The workflow computed densities of states near the Fermi level for 11 crystals of space group P-6m2. It used r2SCAN as the method and the unnamed code as the program. The results are collected in the following table. PBE was used for an earlier relaxation of the crystal structures. The chemical formula alone gives the mean atomic mass. It is listed for reference, not as a calculated result.

| crystal | DOS within 0.2 eV of the Fermi level (states/eV per atom) | mean atomic mass (u) |
|---|---|---|
| Ge2PbC | 0.11 | 91.1 |
| HfWN2 | 0.12 | 97.6 |
| GaAg2Sn | 0.36 | 101.0 |
| Pt4SiGe | 0.42 | 146.8 |
| Pd4SiGe | 0.45 | 87.7 |
| Ni3CuSn2 | 0.46 | 79.5 |
| ZrTiInN | 0.49 | 67.0 |
| Cu2TeSe | 0.57 | 83.4 |
| Ni4SiGe | 0.58 | 55.9 |
| Cu2SeO | 0.67 | 55.5 |
| Co4SiGe | 0.85 | 56.1 |

The data show an inverse tendency. A higher density of states near the Fermi level generally comes with a lower mean atomic mass. Compare Pt4SiGe with Ge2PbC. The density of states near the Fermi level is 0.42 states/eV per atom for Pt4SiGe and 0.11 states/eV per atom for Ge2PbC, so it is higher for Pt4SiGe. The mean atomic mass is 146.8 u for Pt4SiGe and 91.1 u for Ge2PbC, which is higher for Pt4SiGe. The density of states near the Fermi level ranges from 0.11 states/eV per atom for Ge2PbC to 0.85 states/eV per atom for Co4SiGe.